Computed formation energy, volume per atom, density and Fermi velocity for crystals of space group P4/mmm

The table lists the formation energy, volume per atom, density and Fermi velocity of 7 crystals of space group P4/mmm, all calculated with PW91 in VASP. As volumes from PW91 are usually slightly larger than measured, the resulting densities are usually slightly too low.

| crystal | formation energy (eV/atom) | volume per atom (Å³) | density (g/cm³) | mean Fermi velocity (×10⁵ m/s) |
|---|---|---|---|---|
| GaInAs2 | 0.13 | 22.623 | 6.136 | 8.491 |
| GaInSb2 | 0.11 | 26.213 | 6.779 | 9.195 |
| GaInBi2 | 0.08 | 28.140 | 8.888 | 9.588 |
| Ni3Pd | 0.04 | 12.119 | 9.677 | 2.293 |
| PdPt3 | -0.02 | 15.623 | 18.379 | 3.065 |
| CdPbSe2 | -0.50 | 26.899 | 7.370 | 5.934 |
| TiAl2Rh | -0.64 | 15.002 | 5.665 | 3.648 |

In general, a higher Fermi velocity goes with a larger volume per atom in this table. An exception is GaInAs2 against CdPbSe2: GaInAs2 has the higher Fermi velocity of the two (8.491 ×10⁵ m/s against 5.934 ×10⁵ m/s), yet its volume per atom of 22.623 Å³ is smaller than that of CdPbSe2 (26.899 Å³). Down one group of the periodic table, the series GaInAs2 22.623 Å³, GaInSb2 26.213 Å³, GaInBi2 28.140 Å³ shows a volume per atom that increases at each step. Of the entries, 3 contain indium, and their mean volume per atom is 25.659 Å³, compared with 17.411 Å³ for the remaining crystals.